Density of states near the Fermi level and net spin moment per atom computed for a set of crystals that contain tungsten

We report the density of states near the Fermi level and net spin moment per atom of 13 crystals that contain tungsten. All values were computed with r2SCAN in VASP 6.6.1.

```
crystal	DOS within 0.2 eV of the Fermi level (states/eV per atom)	net moment per atom (μB)
Co7W (Fm-3m)	0.894	1.10
Ca2CoWO6 (Fm-3m)	0.420	0.30
CoWPb2O6 (Fm-3m)	0.472	0.30
IrWO5 (Amm2)	0.237	0.00
Co2RhW (P4/mmm)	0.463	0.26
FeW3 (Fm-3m)	0.551	0.54
VW3N4 (P3m1)	0.609	0.11
Co3W (Cu3Au type)	0.344	0.25
TiCo4W (F-43m)	0.733	1.11
Co5IrWMo (Amm2)	0.526	0.46
Sr2CuWO6 (Fm-3m)	0.200	0.10
TiAl3Co3W (R-3m)	0.658	0.56
FeW3 (R-3m)	0.558	0.66
```

Crystals with a larger net spin moment per atom tend to have a higher density of states near the Fermi level. The trend is not strict. Compare Ca2CoWO6 with VW3N4. The net spin moment per atom is larger for Ca2CoWO6 (0.30 μB against 0.11 μB). The density of states near the Fermi level is lower for Ca2CoWO6 (0.420 states/eV per atom against 0.609 states/eV per atom). TiCo4W has the largest net spin moment per atom in the table, at 1.11 μB. IrWO5 has the smallest, at 0.00 μB.